Calculated values of work function and density of states near the Fermi level are given below for 11 films with (100) faces. All calculations were performed with PBE+D3(BJ) in GPAW. Before these calculations, the structures were relaxed with PBEsol.

```
crystal          crystal structure                    film  work function (eV)  DOS within 0.2 eV of the Fermi level (states/eV per atom)
Sb2PClO(100)                P4/nmm                   5.8 Å                 4.1                                                       0.18
CuAg2Sb(100)                Pmn2_1                   9.2 Å                 4.3                                                       0.19
Si2GeC(100)                  P-4m2                   8.7 Å                 4.4                                                       0.20
Sr2GaSnP2(100)                   –  9 Å, Ga at the surface                 3.1                                                       0.26
InAu3(100)                    Pmmn                   4.7 Å                 4.5                                                       0.31
SrSnP(100)                       –  9 Å, Sn at the surface                 3.4                                                       0.33
Ga2InSb2As(100)              I-4m2                  11.0 Å                 4.4                                                       0.39
CaZn2Ge2(100)               P4/nmm                   6.3 Å                 4.1                                                       0.42
Sr2CdSnP2(100)                   –  9 Å, Cd at the surface                 3.6                                                       0.44
Sr2SnSbP2(100)                   –  9 Å, Sb at the surface                 3.6                                                       0.45
InSb(100)                    I-4m2                  14.5 Å                 4.3                                                       0.47
```

No consistent tendency links the work function to the density of states near the Fermi level among the listed crystals. InAu3(100) shows the largest work function of the table and Sr2GaSnP2(100) the smallest. A mean work function of 3.4 eV is found for the 4 crystals that contain tin. For the others, the mean is 4.3 eV.